Distance to the site's neighbours, substitution energy and change in volume per atom of niobium-doped crystals

The table lists the distance to the site's neighbours, substitution energy and change in volume per atom of 7 niobium-doped crystals. All values were calculated with PET-OMat-S in UPET.

\begin{tabular}{lrrrrr}
\hline
crystal & crystal structure & defect & mean distance to neighbours (Å) & substitution energy (eV) & change in volume (\%) \\
\hline
Zr3HfO8 & Pmm2 & Nb-doped, cell of 24 atoms & 1.998 & 3.464 & -1.0 \\
WSiC2 & P3m1 & Nb-doped, cell of 32 atoms & 2.152 & -0.697 & 0.7 \\
Ti2CrN3 & P-3m1 & Nb-doped, cell of 24 atoms & 2.165 & -0.755 & 2.6 \\
Ti3GeC2 & P6\_3/mmc & Nb-doped, cell of 48 atoms & 2.235 & 0.479 & 0.4 \\
TiFeSb & half-Heusler & Nb-doped, cell of 24 atoms & 2.564 & -0.012 & 0.2 \\
UReB4 & Cmmm & Nb-doped, cell of 24 atoms & 2.767 & 1.659 & -2.0 \\
Ta & bcc & Nb-doped, cell of 32 atoms & 2.863 & 0.002 & 0.0 \\
\hline
\end{tabular}

Crystals with a larger change in volume per atom mostly have a lower substitution energy. There are exceptions. Compare Nb-doped Zr3HfO8 and Nb-doped UReB4. Nb-doped Zr3HfO8 has the larger change in volume per atom, −1.0 % against −2.0 %. But its substitution energy is higher, 3.464 eV against 1.659 eV.